The table lists mean nearest-neighbour distance and surface energy for 16 films that contain nickel. All values were calculated with PET-OMat-S in UPET 0.3.1.

\begin{tabular}{lrrrr}
\hline
crystal & crystal structure & film & mean nearest-neighbour distance (Å) & surface energy (J/m²) \\
\hline
NiPtSi2(010) & Pmc2\_1 & 11.6 Å & 2.334 & 1.8 \\
FeNi6(100) & C2/m & 12.4 Å & 2.447 & 2.3 \\
Ni3C(10-10) & R-3c & 5.2 Å & 1.817 & 2.2 \\
Al6CoNiCu2(11-20) & P3m1 & 4.0 Å & 2.421 & 1.4 \\
TiNiO3(0001) & R-3 & 18.4 Å & 1.890 & 1.7 \\
Al2NiCu(100) & Imm2 & 6.9 Å & 2.448 & 1.5 \\
MnFeNiPd(100) & Ama2 & 8.6 Å & 2.481 & 1.6 \\
ZnNiTe2(10-10) & P-3m1 & 14.6 Å & 2.655 & 0.2 \\
NiPtSiGe(110) & Pmm2 & 7.1 Å & 2.386 & 0.6 \\
Fe2Ni3(001) & Immm & 19.0 Å & 2.471 & 2.5 \\
MnNiSb(110) & half-Heusler & 8.2 Å & 2.493 & 1.2 \\
ZnNiCuPt(110) & Pmm2 & 8.7 Å & 2.567 & 1.3 \\
AlNi(10-10) & R-3m & 4.7 Å & 2.415 & 1.4 \\
TiAlNiRu(110) & P4mm & 8.6 Å & 2.516 & 1.9 \\
BaNiF4(010) & Cmc2\_1 & 7.2 Å & 2.115 & 0.3 \\
NiPdGe(100) & P4/nmm & 9.0 Å & 2.411 & 1.4 \\
\hline
\end{tabular}

Knowing the surface energy of a crystal here says little about its mean nearest-neighbour distance. No crystal here exceeds ZnNiTe2(10-10) in mean nearest-neighbour distance, at 2.655 Å. None falls below Ni3C(10-10), at 1.817 Å.